### Results for films with (100) faces that contain nitrogen: mean nearest-neighbour distance and surface energy

The table gives mean nearest-neighbour distance and surface energy for 11 films with (100) faces that contain nitrogen, calculated with PET-MAD-S 1.6 in UPET 0.3.1.

```
crystal         crystal structure    film  mean nearest-neighbour distance (Å)  surface energy (J/m²)
Hf4N3(100)                 I4/mmm  11.2 Å                                2.211                    1.8
Au4IN(100)                  I-4m2   7.2 Å                                2.174                   -0.1
TaNbN(100)                 P4/nmm   7.8 Å                                2.133                    2.9
WMoN2(100)                   Imm2   7.1 Å                                2.111                    2.1
TaNbN2(100)                  Imm2   5.9 Å                                2.102                    3.3
TiRuMo2N2(100)               Imm2   4.2 Å                                2.081                    1.8
Ti2CN(100)                   Pmmn   4.5 Å                                2.076                    3.8
Nb2VN3(100)                Pmn2_1   7.3 Å                                2.068                    3.2
TaMoN(100)                 P4/nmm   4.6 Å                                2.067                    3.4
GaInN2(100)                Pmn2_1  10.0 Å                                1.957                    1.4
AlBN2(100)                 Pmn2_1   4.2 Å                                1.581                    1.5
```

The surface energy and the mean nearest-neighbour distance appear unrelated across this table. The 3 crystals that contain tantalum have a mean surface energy of 3.2 J/m². The others average 1.9 J/m².